**Volume per atom, density of states near the Fermi level and Fermi velocity, crystals that contain aluminium**

The volume per atom, density of states near the Fermi level and Fermi velocity of 14 crystals that contain aluminium were calculated with PBEsol, using GPAW 26.7.0, and are given in the table. Whether each crystal can be made is not shown by calculations of this kind, and some are known only on paper.

| crystal | structure | volume per atom (Å³) | DOS within 0.2 eV of the Fermi level (states/eV per atom) | mean Fermi velocity (×10⁵ m/s) |
|---|---|---|---|---|
| Al2TeS | P4/mmm | 21.0 | 0.35 | 8.28 |
| Al2InPt | P-3m1 | 20.0 | 0.32 | 9.27 |
| CaLiAlAg | F-43m | 19.3 | 0.56 | 4.69 |
| AlGaAu | half-Heusler | 18.3 | 0.29 | 11.59 |
| AlGa | C2/m | 16.9 | 0.39 | 12.93 |
| AlAg | Fd-3m | 16.7 | 0.46 | 8.70 |
| NbAl | C2/m | 16.6 | 0.64 | 3.63 |
| TiNbAl2 | Heusler | 16.1 | 1.01 | 3.29 |
| TiAl | C2/m | 15.9 | 0.65 | 3.33 |
| Al2Mo | I4/mmm | 15.1 | 0.93 | 3.03 |
| AlWAs | I4mm | 14.9 | 0.15 | 4.22 |
| Ta2AlC | R-3m | 14.4 | 0.65 | 4.07 |
| TiAlCoNi | Pmmm | 12.2 | 0.79 | 3.35 |
| AlNiCuRu | P4mm | 12.2 | 0.98 | 2.90 |

A higher Fermi velocity generally goes with a larger volume per atom here, though not in every case. AlGa and Al2TeS go against this: AlGa has the higher Fermi velocity (12.93 ×10⁵ m/s against 8.28 ×10⁵ m/s) but the smaller volume per atom (16.9 Å³ against 21.0 Å³). The same holds for Ta2AlC and TiNbAl2, with 4.07 ×10⁵ m/s and 3.29 ×10⁵ m/s for Fermi velocity, and 14.4 Å³ and 16.1 Å³ for volume per atom. So Ta2AlC combines the higher Fermi velocity with the smaller volume per atom. For TiAl and TiAlCoNi, Fermi velocity nearly matches (3.33 ×10⁵ m/s vs 3.35 ×10⁵ m/s), but volume per atom does not (15.9 Å³ vs 12.2 Å³).